### Computed density and mean nearest-neighbour distance of crystals that contain tin

For 10 crystals that contain tin, the table gives the density and mean nearest-neighbour distance that UPET yields at the PET-MAD-S 1.6 level. Unlike the other columns, the mean atomic mass depends only on the formula.

| crystal | structure | mean atomic mass (u) | density (g/cm³) | mean nearest-neighbour distance (Å) |
|---|---|---|---|---|
| SnS2 | I-42d | 60.94 | 3.6 | 2.41 |
| Mg2Sn | antifluorite | 55.77 | 3.6 | 2.92 |
| Si2Sn | Pm | 58.29 | 3.9 | 2.44 |
| Si5Sn3C4 | Pm | 45.38 | 4.7 | 2.01 |
| Sn2IF3 | Cmcm | 70.22 | 5.1 | 2.40 |
| GeSnTe2 | Cm | 111.63 | 6.1 | 2.90 |
| CdSn3Te4 | P4/mmm | 122.37 | 6.5 | 3.11 |
| Ba2NbSnO6 | P4/mmm | 58.23 | 6.9 | 2.22 |
| ScTaSn2O6 | Fm-3m | 55.93 | 7.0 | 2.16 |
| Ag2HgSn | F-43m | 133.76 | 10.5 | 3.02 |

The mean nearest-neighbour distance ranges from 2.01 Å for Si5Sn3C4 to 3.11 Å for CdSn3Te4. Where the mean atomic mass is higher, the mean nearest-neighbour distance is usually larger too.

An exception is Sn2IF3, whose mean atomic mass of 70.22 u is higher than that of Mg2Sn (55.77 u), while its mean nearest-neighbour distance, 2.40 Å, is smaller than that of Mg2Sn, 2.92 Å. Despite a similar mean atomic mass, 55.77 u for Mg2Sn and 55.93 u for ScTaSn2O6, the two differ clearly in the mean nearest-neighbour distance: 2.92 Å against 2.16 Å.